# Formation energy, mean nearest-neighbour distance and band gap of crystals that contain aluminium

For 13 crystals that contain aluminium, we worked out the formation energy, mean nearest-neighbour distance and band gap. The method was PBEsol+D3(BJ), and the program was GPAW 26.7.0. The table shows the values. The mean atomic mass is not a calculated result. It follows from the formula. Measured band gaps are usually larger than those calculated with PBEsol+D3(BJ).

| crystal | formation energy (eV/atom) | mean nearest-neighbour distance (Å) | band gap (eV) | mean atomic mass (u) |
|---|---|---|---|---|
| AlHO2 (Pmmn) | -2.34 | 1.43 | 5.3 | 15.00 |
| LiAl (Fd-3m) | -0.18 | 2.70 | 0.0 | 16.96 |
| CsKNaAlH6 (F-43m) | -0.33 | 2.05 | 2.3 | 22.80 |
| AlGa2B3P3N3 (P-62m) | -0.14 | 1.83 | 0.0 | 27.82 |
| GaAlN2 (P3m1) | -1.04 | 1.91 | 2.8 | 31.18 |
| Cs2NaAlH6 (Fm-3m) | -0.35 | 2.08 | 2.3 | 32.18 |
| Al4AsP3 (Amm2) | -0.47 | 2.36 | 1.1 | 34.47 |
| Al2AsP (Pmn2_1) | -0.43 | 2.37 | 1.2 | 39.96 |
| SrAl2GaSi (P-3m1) | -0.22 | 2.65 | 0.0 | 47.88 |
| AlGaIn2AsP3 (Cm) | -0.26 | 2.41 | 1.1 | 61.77 |
| Al4GaInAs6 (C222) | -0.30 | 2.45 | 1.3 | 61.83 |
| AlGaIn2As4 (P-42m) | -0.21 | 2.49 | 0.4 | 78.25 |
| AlIn2Sb2P (P3m1) | -0.06 | 2.56 | 0.0 | 88.52 |

- Crystals with a larger band gap mostly have a lower formation energy. This is a trend, not a strict rule.
- Compare CsKNaAlH6 with Al4AsP3. The band gap is larger for CsKNaAlH6 (2.3 eV) than for Al4AsP3 (1.1 eV). But the formation energy of CsKNaAlH6 (-0.33 eV/atom) is higher than that of Al4AsP3 (-0.47 eV/atom).
- The highest formation energy belongs to AlIn2Sb2P, with -0.06 eV/atom. The lowest formation energy belongs to AlHO2, with -2.34 eV/atom.